Listed here are Debye temperature, formation energy and Young's modulus for 16 crystals that contain hafnium. The values were obtained from calculations with r2SCAN in the unnamed code.

```
crystal	structure	elastic Debye temperature (K)	formation energy (eV/atom)	Young's modulus (GPa)
HfTa3C4	I4/mmm	586.83	-0.86	547.09
HfTaC2	P4/nmm	586.10	-0.95	532.67
Zr2HfTiN4	P4/mmm	655.84	-1.89	420.15
HfN	rock salt	505.86	-1.88	415.02
Zr2HfNbN4	I-4m2	604.98	-1.72	394.88
HfVWC2	R3m	519.82	-0.52	389.99
HfSiGeSnO8	Cmm2	654.05	-2.46	331.23
Hf3TaSiC	Aem2	401.68	-0.46	301.73
Hf3TaSiGe	Aem2	378.54	-0.69	276.66
HfVSn2O8	Immm	561.09	-2.49	268.34
HfMnIrGe	F-43m	345.97	-0.40	240.33
CaHf2PbO6	P4/mmm	455.26	-3.10	233.52
Zr2HfC	P6_3/mmc	386.47	-0.53	199.02
HfTa2SiC4	P3m1	387.90	-0.15	193.09
Hf2Ni3S2	R-3m	345.50	-0.59	163.91
HfZn3AlGa2	C2/m	344.42	-0.18	133.50
```

At the top of the range in Debye temperature stands Zr2HfTiN4 with 655.84 K. At the bottom stands HfZn3AlGa2 with 344.42 K. Crystals with a higher Debye temperature mostly have a higher Young's modulus as well.

An exception is seen for HfSiGeSnO8 and HfTaC2: HfSiGeSnO8 has the higher Debye temperature of the two (654.05 K against 586.10 K), yet its Young's modulus is lower (331.23 GPa against 532.67 GPa). Averaged over the 3 crystals that contain nitrogen, the Debye temperature is 588.89 K. The remaining crystals average 457.97 K.